Computed surface energy, minimum direct gap and ionisation energy for films with (110) faces

The table gives the surface energy, minimum direct gap and ionisation energy calculated for 13 films with (110) faces. The calculations were performed with the unnamed plane-wave code at the r2SCAN+D3(BJ) level.

| crystal | crystal structure | film | surface energy (J/m²) | minimum direct gap (eV) | ionisation energy (eV) |
|---|---|---|---|---|---|
| SrCaSbI(110) | P4/mmm | 6.6 Å | 0.4 | 1.22 | 4.0 |
| SnO2(110) | rutile | 10.2 Å | 1.6 | 1.39 | 7.6 |
| BeSnP2(110) | I-42d | 3.8 Å | 1.0 | 1.64 | 5.7 |
| LiZnP(110) | half-Heusler | 14.2 Å | 0.9 | 1.73 | 4.2 |
| MgHgTe2(110) | I-42d | 6.8 Å | 0.4 | 1.88 | 5.5 |
| ZnO(110) | P4_2/mnm | 5.9 Å | 1.2 | 1.94 | 6.6 |
| GaAlP2(110) | I-42d | 7.7 Å | 1.1 | 2.00 | 5.8 |
| Sr2SnO4(110) | Cmce | 5.2 Å | 1.4 | 2.73 | 4.6 |
| Mg2V2O7(110) | C2/m | 15.1 Å | 0.8 | 3.10 | 7.8 |
| CdF2(110) | fluorite | 15.2 Å | 0.8 | 3.83 | 7.6 |
| ZnCN2(110) | I-42d | 12.4 Å | 0.5 | 3.88 | 6.3 |
| HfO2(110) | P2_1/c | 10.8 Å | 1.8 | 4.42 | 6.1 |
| Li2ClF(110) | P4/mmm | 21.2 Å | -0.1 | 7.29 | 7.9 |

The lowest surface energy is obtained for Li2ClF(110), with -0.1 J/m², and the highest for HfO2(110), with 1.8 J/m². Within this set, the minimum direct gap and the surface energy appear to be unrelated. Averaged over the 5 crystals that contain oxygen, the surface energy is 1.4 J/m². For the rest of the table, the average is 0.6 J/m².